Point defects in crystals that contain tin, calculated distance to the site's neighbours and change in volume per atom

This table covers 14 point defects in crystals that contain tin. Listed are distance to the site's neighbours and change in volume per atom, calculated at the GFN1-xTB level with tblite.

| crystal | crystal structure | defect | mean distance to neighbours (Å) | change in volume (%) |
|---|---|---|---|---|
| Si3Sn | C2/m | 12.5% Ga | 2.5712 | -2.0 |
| Ge11Sn | P3m1 | Bi-doped, cell of 48 atoms | 2.7052 | 1.2 |
| Si8Ge3Sn | P3m1 | Al-doped, cell of 36 atoms | 2.4618 | 0.8 |
| SiSn | R3m | Sb-doped, cell of 30 atoms | 2.6857 | -0.1 |
| Si5Ge6Sn | P3m1 | Ga-doped, cell of 36 atoms | 2.5197 | 0.5 |
| GeSn | Imm2 | In-doped, cell of 30 atoms | 2.6987 | -2.3 |
| Ge5Sn7 | Pmm2 | 10% As | 2.5998 | -0.2 |
| Si4Ge3Sn5 | P3m1 | 20% Sb | 2.7488 | 0.2 |
| Si4Ge5Sn | R3m | B-doped, cell of 30 atoms | 2.2378 | -2.7 |
| Si7GeSn2 | Cm | 3.57% B | 2.1903 | -2.7 |
| Si3Ge3SnC | Pmm2 | Bi-doped, cell of 32 atoms | 2.6272 | 0.8 |
| Sn | diamond | Ga-doped, cell of 32 atoms | 2.6404 | -1.3 |
| Si3Ge5Sn2 | R3m | Ga-doped, cell of 30 atoms | 2.5449 | 0.6 |
| Si2Ge2Sn | R3m | 8.33% Ga | 2.5398 | 0.3 |

The data show no consistent pattern between change in volume per atom and distance to the site's neighbours. Of all entries, Si4Ge3Sn5 with 20% Sb shows the largest distance to the site's neighbours and Si7GeSn2 with 3.57% B the smallest: 2.7488 Å against 2.1903 Å.